Results for films with (110) faces that contain iodine: band gap, ionisation energy and electron affinity

The values in this table come from PBEsol calculations in VASP and cover the band gap, ionisation energy and electron affinity of 17 films with (110) faces that contain iodine.

| crystal | crystal structure | film | band gap (eV) | ionisation energy (eV) | electron affinity (eV) |
|---|---|---|---|---|---|
| Rb2Na3I5(110) | – | 11 Å, Rb at the surface | 3.22 | 4.42 | 1.2 |
| Li3ICl2(110) | I4/mmm | 8.2 Å | 4.90 | 6.45 | 1.5 |
| CsI(110) | CsCl type | 9.6 Å | 3.36 | 4.92 | 1.6 |
| RbKIBr(110) | P4/mmm | 13.8 Å | 4.05 | 5.79 | 1.7 |
| RbI(110) | CsCl type | 9.2 Å | 3.12 | 4.92 | 1.8 |
| CsK2I3(110) | – | 10 Å, K at the surface | 2.91 | 5.23 | 2.3 |
| NaI(110) | – | 11 Å, Na at the surface | 3.17 | 5.56 | 2.4 |
| Na3Li2I5(110) | – | 11 Å, Li at the surface | 3.16 | 5.93 | 2.8 |
| Rb2Tl3I5(110) | – | 15 Å, Rb at the surface | 1.76 | 4.73 | 3.0 |
| Cu5I2Cl3(110) | – | 9 Å, I at the surface | 0.81 | 4.60 | 3.8 |
| TlI(110) | – | 15 Å, Tl at the surface | 1.47 | 5.39 | 3.9 |
| CuI(110) | zinc blende | 6.3 Å | 0.86 | 4.88 | 4.0 |
| AgAsPI(110) | Pmm2 | 5.5 Å | 0.34 | 4.82 | 4.5 |
| Na3Ag2I5(110) | – | 11 Å, Ag at the surface | 1.73 | 6.26 | 4.5 |
| AgI(110) | rock salt | 10.6 Å | 0.44 | 5.08 | 4.6 |
| Cs2PtI2Br4(110) | – | 8 Å, I at the surface | 0.88 | 5.64 | 4.8 |
| Cs2SnI4Br2(110) | Imm2 | 19.8 Å | 0.43 | 5.66 | 5.2 |

The largest band gap belongs to Li3ICl2(110) (4.90 eV), the smallest to AgAsPI(110) (0.34 eV). Crystals with a larger electron affinity mostly have a smaller band gap. Na3Ag2I5(110) departs from this tendency: its electron affinity is larger than that of Cu5I2Cl3(110) (4.5 eV against 3.8 eV), yet its band gap is larger (1.73 eV against 0.81 eV). Averaged over the 3 crystals that contain silver, the band gap is 0.84 eV, compared with 2.44 eV for the rest.